For 13 crystals of space group P-43m, the mean nearest-neighbour distance and band gap were computed at the LDA level with GPAW 26.7.0. The values are given in the table.

| crystal | mean nearest-neighbour distance (Å) | band gap (eV) |
|---|---|---|
| Ga4Sb3P | 2.49 | 0.00 |
| Ta4Ge3C | 2.20 | 0.00 |
| Ga4C | 2.04 | 0.00 |
| ZnHg3Se4 | 2.50 | 0.00 |
| In4As3P | 2.56 | 0.00 |
| Si3Ge4Sn | 2.43 | 0.23 |
| Ga4As3P | 2.40 | 0.76 |
| NbCu3Se4 | 2.40 | 1.31 |
| MgZn3O4 | 1.94 | 1.38 |
| SnC7 | 1.69 | 1.39 |
| ScB3N4 | 1.67 | 2.80 |
| Mg3ZnO4 | 1.95 | 2.84 |
| ZrHf3O8 | 2.07 | 4.26 |

In general, a larger band gap went together with a smaller mean nearest-neighbour distance, although not in every case. One deviation concerned Ga4As3P and Ga4C. Although Ga4As3P had the larger band gap, with 0.76 eV against 0.00 eV, its mean nearest-neighbour distance (2.40 Å) was larger than that of Ga4C (2.04 Å). Si3Ge4Sn and Ta4Ge3C formed a further exception: the band gap of Si3Ge4Sn was larger (0.23 eV against 0.00 eV), whereas its mean nearest-neighbour distance was larger (2.43 Å against 2.20 Å).